## Calculated surface energy and mean nearest-neighbour distance of films that contain oxygen

The table below lists the surface energy and mean nearest-neighbour distance of 17 films that contain oxygen, as calculated with rigid-ion Morse in LAMMPS 22 Jul 2025.

```
crystal         crystal structure    film  surface energy (J/m²)  mean nearest-neighbour distance (Å)
Al2O3(0001)                  R-3c   4.3 Å                   2.81                                 1.69
LiAlO2(11-20)                R-3m   9.8 Å                   2.65                                 1.88
SiO2(0001)                 P3_221  16.4 Å                   2.59                                 1.57
TiO2(001)                  rutile   4.4 Å                   2.40                                 1.81
ZrGeO4(010)                P2_1/m   5.6 Å                   2.11                                 1.85
SnSiO4(010)                  Cmmm  15.9 Å                   1.97                                 1.83
TiGeO4(100)                  Cmmm   6.5 Å                   1.71                                 1.81
MgSiO3(001)                  C2/c   4.9 Å                   1.49                                 1.66
Li2O(311)            antifluorite   5.5 Å                   1.42                                 1.90
MgGeO3(001)                  C2/m  11.5 Å                   1.36                                 1.76
MgZn2O3(010)                 Imm2  14.5 Å                   1.28                                 1.94
MgZn3O4(11-20)                R3m   6.4 Å                   1.28                                 1.92
Sr3Ca2O5(010)                C2/m   7.0 Å                   1.16                                 2.41
MgZnO2(11-20)               P-6m2   8.8 Å                   1.15                                 1.99
Mg2ZnO3(001)               I4/mmm  12.7 Å                   1.10                                 2.10
MgSnO3(0001)                  R-3   4.6 Å                   0.92                                 1.97
Cu2O(111)                   Pn-3m   7.3 Å                   0.73                                 1.84
```

On the whole, the surface energy is lower where the mean nearest-neighbour distance is larger, though the tendency is not without exceptions. An exception is LiAlO2(11-20): its mean nearest-neighbour distance is larger than that of MgSiO3(001) (1.88 Å against 1.66 Å), yet its surface energy is higher (2.65 J/m² against 1.49 J/m²). ZrGeO4(010) and Cu2O(111) have nearly the same mean nearest-neighbour distance (1.85 Å and 1.84 Å), but clearly different surface energy (2.11 J/m² and 0.73 J/m²). Of all the crystals listed, Sr3Ca2O5(010) has the largest mean nearest-neighbour distance (2.41 Å) and SiO2(0001) the smallest (1.57 Å).